Below are 19 films with (001) faces. Their surface energy and mean nearest-neighbour distance come from calculations with PET-OMat-S in UPET.

| crystal | crystal structure | film | surface energy (J/m²) | mean nearest-neighbour distance (Å) |
|---|---|---|---|---|
| CrFe2(001) | Fmmm | 5.9 Å | 2.55 | 2.430 |
| W5Mo2(001) | C2/m | 10.5 Å | 3.23 | 2.634 |
| CrSi(001) | P2_13 | 4.6 Å | 1.80 | 2.302 |
| Ta3Si4Ge2(001) | C2 | 6.7 Å | 1.64 | 2.591 |
| Fe(001) | fcc | 6.8 Å | 2.50 | 2.445 |
| CuAg(001) | P2_1/m | 12.0 Å | 1.05 | 2.585 |
| La(001) | fcc | 15.4 Å | 0.60 | 3.669 |
| MgAlPt2(001) | P2_1 | 5.0 Å | 1.17 | 2.588 |
| ZrSi2(001) | Cmcm | 7.4 Å | 1.53 | 2.544 |
| IrTe2(001) | Pa-3 | 9.8 Å | 0.36 | 2.625 |
| CdSe(001) | rock salt | 17.2 Å | 0.22 | 2.806 |
| ZrTe(001) | Pnma | 14.1 Å | 0.88 | 2.889 |
| MoSi2(001) | I4/mmm | 11.7 Å | 2.12 | 2.558 |
| Nb2W5(001) | C2/m | 10.5 Å | 3.24 | 2.672 |
| MnFe2Ni3(001) | P2/m | 12.2 Å | 2.12 | 2.476 |
| VCr2Te4(001) | C2/m | 6.1 Å | 0.56 | 2.589 |
| CaWO4(001) | I4_1/a | 5.8 Å | 0.36 | 1.928 |
| MgWO4(001) | P2/c | 7.4 Å | 1.30 | 1.882 |
| Ta2ZnO6(001) | P4_2/mnm | 13.7 Å | 1.67 | 1.928 |

The surface energy is highest for Nb2W5(001), at 3.24 J/m². It is lowest for CdSe(001), at 0.22 J/m². Looking at the mean nearest-neighbour distance and the surface energy together, we find no clear relation between them.